Listed here are the band gaps of 13 crystals of four elements, as obtained from GLLB-SC calculations run in GPAW. We took the crystal structures from an earlier relaxation with r2SCAN. One column, the mean atomic mass, comes from the formula rather than from the calculations.

| crystal | structure | band gap (eV) | mean atomic mass (u) |
|---|---|---|---|
| Mg2SiGeN4 | P2_1 | 5.781 | 26 |
| Y4Ti3SnO14 | R-3m | 5.372 | 38 |
| ZrTeH2O6 | R-3 | 5.205 | 32 |
| Zn2SiGeN4 | P2_1 | 4.236 | 36 |
| ZrIn2PbO6 | R32 | 3.713 | 62 |
| MgCdSeS | P3m1 | 3.211 | 62 |
| Ti2SnPbO6 | I4mm | 2.175 | 52 |
| Zn2GeSnN4 | Pc | 1.854 | 47 |
| MgCd2TeSe2 | Cmc2_1 | 1.515 | 89 |
| Mg2ZnCdSe4 | C2/m | 1.442 | 68 |
| HfSnTe2Se2 | C2 | 1.056 | 118 |
| Zn6Te3Se2S | P3m1 | 1.021 | 80 |
| Ge2Sb2Te3S2 | Cm | 0.620 | 93 |

No crystal in the table exceeds the band gap of Mg2SiGeN4, which is 5.781 eV, and none falls below that of Ge2Sb2Te3S2, which is 0.620 eV. In most cases, the crystals with a larger band gap are those with a lower mean atomic mass. One exception is ZrIn2PbO6. Its band gap is larger than that of Zn2GeSnN4 (3.713 eV against 1.854 eV), and still its mean atomic mass, at 62 u, is higher than that of Zn2GeSnN4, at 47 u. The mean band gap is 1.649 eV for the 5 crystals that contain selenium and 3.619 eV for all others.